# Calculated maximum atomic spin moment and gap between filled and empty levels of point defects in crystals that contain oxygen

Calculations with HSE06@PBE, carried out in GPAW, gave the maximum atomic spin moment and gap between filled and empty levels of 14 point defects in crystals that contain oxygen shown in the table. Structural relaxation had been carried out beforehand with r2SCAN, and those structures were used without change.

```
crystal     crystal structure                        defect  max. spin moment of an atom (μB)  gap between filled and empty levels (eV)
ZrSiGeSnO8                 Pm                       12.5% N                               0.3                                      2.74
GaBO3                    R-3c   B vacancy, cell of 39 atoms                               0.5                                      0.92
HfO2                   P2_1/c     N-doped, cell of 24 atoms                               0.2                                      1.91
K2WO4                    C2/m    Nb-doped, cell of 28 atoms                               0.4                                      1.60
Na3SbO4                  P2/c                       12.5% N                               0.3                                      2.43
HfGeO4                   Cmmm  Ge vacancy, cell of 23 atoms                               0.6                                      1.79
Li3PO4                 Pmn2_1     N-doped, cell of 32 atoms                               0.3                                      2.58
CaSeO4                 I4_1/a  Se vacancy, cell of 23 atoms                               0.3                                      2.48
YNbO4                    C2/c                       6.25% N                               0.2                                      2.01
SiGeN2O                    Cm    Sb-doped, cell of 35 atoms                               0.2                                      1.48
SnSiO4                   P2_1    Bi-doped, cell of 24 atoms                               0.1                                      1.12
ZrHfO4                     Pc                       6.25% N                               0.2                                      1.93
Al2Ga2SiO8                 Cm                       6.25% N                               0.3                                      3.09
CaCO3                    R-3c     F-doped, cell of 40 atoms                               0.3                                      1.92
```

The data gave no indication that the maximum atomic spin moment and the gap between filled and empty levels were related. Among these crystals, the gap between filled and empty levels reached its maximum of 3.09 eV for Al2Ga2SiO8 with 6.25% N and its minimum of 0.92 eV for the B vacancy in GaBO3.